The following values of band gap and ionisation energy for 10 sheets that contain tin are calculated, not measured. The calculations used r2SCAN as implemented in VASP 6.6.1. These calculations start from structures that had already been relaxed with r2SCAN+D3(BJ).

| crystal | form | band gap (eV) | ionisation energy (eV) |
|---|---|---|---|
| SnH4N2F2 | 2 layers | 4.09 | 6.242 |
| SnO | single layer | 3.42 | 5.795 |
| SnO2 | single layer | 3.38 | 8.766 |
| HfSn2S6 | single layer | 1.41 | 6.951 |
| SnSeS | 2 layers | 1.17 | 6.405 |
| Sn3Se4S2 | 2 layers | 1.15 | 6.388 |
| SnPbI6 | 2 layers | 1.07 | 6.394 |
| TiSn2S6 | 2 layers | 0.85 | 6.734 |
| ZrSnS4 | single layer | 0.64 | 6.905 |
| GeSn2Se6 | 2 layers | 0.59 | 6.124 |

In this table there is no clear relation between the ionisation energy and the band gap. SnH4N2F2 has the largest band gap in the table, at 4.09 eV, while GeSn2Se6 has the smallest, at 0.59 eV. Crystals that contain sulfur, of which there are 5, have a mean band gap of 1.04 eV. The rest average 2.51 eV. The ionisation energy of SnH4N2F2, 6.242 eV, is close to that of GeSn2Se6, 6.124 eV. Their band gap, however, is quite different, at 4.09 eV and 0.59 eV.